What follows is a table of band gap and formation energy for 14 crystals that contain fluorine, computed with LDA in CP2K. Mean atomic masses are taken from the formulas rather than calculated.

| crystal | mean atomic mass (u) | band gap (eV) | formation energy (eV/atom) |
|---|---|---|---|
| Cs2ZrZn3F12 (R-3m) | 43.40 | 3.6 | −3.02 |
| NaBF4 (Cmcm) | 18.30 | 8.1 | −3.13 |
| Sn2BrNF4 (Pmmm) | 50.92 | 0.0 | −1.17 |
| Sn2INF4 (Pmmm) | 56.79 | 0.0 | −1.04 |
| RbCuF3 (cubic perovskite) | 41.20 | 0.0 | −2.28 |
| Sb2AsPF (C2/m) | 73.68 | 0.0 | −0.45 |
| Ca2Mg2OF6 (Pmmn) | 23.52 | 4.5 | −3.69 |
| Na4I3F (Pm-3m) | 61.46 | 3.7 | −1.69 |
| SiPbN2F2 (Cmmm) | 50.22 | 0.0 | −1.04 |
| Na2MnF4 (I4/mmm) | 25.27 | 0.8 | −2.63 |
| Sn2OF2 (C2/m) | 58.28 | 2.1 | −1.96 |
| CaF2 (rutile) | 26.02 | 6.7 | −4.07 |
| HgF (I4/mmm) | 109.79 | 1.0 | −1.28 |
| BiOF (R-3m) | 81.33 | 2.7 | −1.86 |

There is a tendency for band gap and formation energy to move in opposite directions: where the band gap is larger, the formation energy is usually lower. Not every crystal follows the trend. For Na4I3F the band gap is 3.7 eV, larger than the 0.8 eV of Na2MnF4, and still its formation energy (−1.69 eV/atom) is higher than that of Na2MnF4 (−2.63 eV/atom). Of all entries, Sb2AsPF shows the highest formation energy, −0.45 eV/atom, and CaF2 the lowest, −4.07 eV/atom. Splitting the table, the 3 crystals that contain nitrogen average −1.08 eV/atom in formation energy, and the others −2.37 eV/atom.

Measured band gaps are usually larger than those from LDA.